Maximum atomic spin moment and distance to the site's neighbours of point defects in crystals that contain barium

Each row is one of 12 point defects in crystals that contain barium. The columns give maximum atomic spin moment and distance to the site's neighbours. Every value was calculated with PBEsol, using Quantum ESPRESSO 7.5.

```
crystal     crystal structure                                                              defect  max. spin moment of an atom (μB)  mean distance to neighbours (Å)
BaZr2PbO6                Pmm2                                          Bi-doped, cell of 40 atoms                               0.1                           2.3961
Ba3Ti2O7                 Fmm2                                           N-doped, cell of 24 atoms                               0.6                           2.0610
Ba3Hf2SnO9             P4/mmm                                                             11.1% N                               0.6                           2.1228
BaZrO3                 I4/mcm                                                             16.7% N                               0.6                           2.1729
Ba2ZrPbO6                I4/m                                                             16.7% N                               0.7                           2.1600
BaBrF                  P4/nmm                                          Se-doped, cell of 24 atoms                               0.7                           3.3666
BaO                 rock salt                                           N-doped, cell of 32 atoms                               0.7                           2.7843
BaSnO3       cubic perovskite                                                               25% V                               0.8                           1.9708
BaSrVSbO6               F-43m                                          Rb-doped, cell of 40 atoms                               1.3                           2.9314
BaTiO3                    R3m  Fe-doped, −3% biaxial strain in the (0001) plane, cell of 35 atoms                               1.6                           1.9096
BaYFeCuO5                P4mm                                                               20% N                               2.2                           1.6992
Ba2NbFeO6              P4/mmm                                                            12.5% La                               3.3                           2.8117
```

For distance to the site's neighbours, Se-doped BaBrF leads with 3.3666 Å. BaYFeCuO5 with 20% N comes last with 1.6992 Å. Knowing the maximum atomic spin moment of a crystal here says little about its distance to the site's neighbours.